## The distance to the site's neighbours and change in volume per atom of point defects in crystals that contain gallium

This table collects the distance to the site's neighbours and change in volume per atom of 12 point defects in crystals that contain gallium. Each value was calculated in SevenNet 0.13.0 with SevenNet-0.

```
crystal       crystal structure                      defect  mean distance to neighbours (Å)  change in volume (%)
Ga2InSbP2                  P3m1  Mg-doped, cell of 24 atoms                           2.6674                 −1.65
Ga3In2SbAs4                 R3m                      25% Cd                           2.6603                 −0.01
LiGaSe2                   I-42d  Mg-doped, cell of 32 atoms                           2.6103                  0.98
Ga4Sb3P                   P-43m                    8.33% Se                           2.5851                 −1.15
Ga2InP3                    P3m1  Ti-doped, cell of 24 atoms                           2.4004                  0.66
YAl2GaN4                  P-42m  Cd-doped, cell of 32 atoms                           2.2996                  2.43
Al2GaN3                   P-3m1   S-doped, cell of 48 atoms                           2.2686                  2.60
Sc2AlGaIn2N6               Pmm2  Sn-doped, cell of 24 atoms                           2.2376                  0.16
Al3GaO6                      R3  Sn-doped, cell of 40 atoms                           2.0746                  3.28
Ga3AlN4                    P3m1   O-doped, cell of 32 atoms                           2.0548                  1.12
Y2Al2GaInN6                  P1                      25% Ti                           1.9644                 −3.24
Al5GaN6                    P3m1                       5% Si                           1.8072                 −0.26
```

The largest change in volume per atom in the table belongs to Sn-doped Al3GaO6 (3.28 %), the smallest to Y2Al2GaInN6 with 25% Ti (−3.24 %). Here the change in volume per atom varies without clear regard to the distance to the site's neighbours. A mean change in volume per atom of −0.82 % is found for the 5 crystals that contain indium, compared with 1.29 % for the rest.